Data on formation energy and band gap for crystals of space group Fmm2

For 6 crystals of space group Fmm2, the formation energy and band gap were calculated with PBEsol using ABINIT and are given below.

| crystal | formation energy (eV/atom) | band gap (eV) |
|---|---|---|
| MgZnO2 | −2.0547 | 1.780 |
| ScAl3Ga4P8 | −0.5064 | 1.507 |
| Li4CuAgAu2O4 | −1.0526 | 1.293 |
| Sc3AlGa4P8 | −0.5697 | 1.046 |
| TiAg4Se2S2 | −0.4277 | 1.033 |
| NbWMo | −0.0698 | 0.000 |

In most cases, the band gap is smaller where the formation energy is higher. The trend does not hold for ScAl3Ga4P8 and Li4CuAgAu2O4. Although the formation energy of ScAl3Ga4P8 is higher (−0.5064 eV/atom versus −1.0526 eV/atom), its band gap, 1.507 eV, is larger than that of Li4CuAgAu2O4, 1.293 eV. With 1.780 eV, MgZnO2 shows the largest band gap. NbWMo shows the smallest, with 0.000 eV.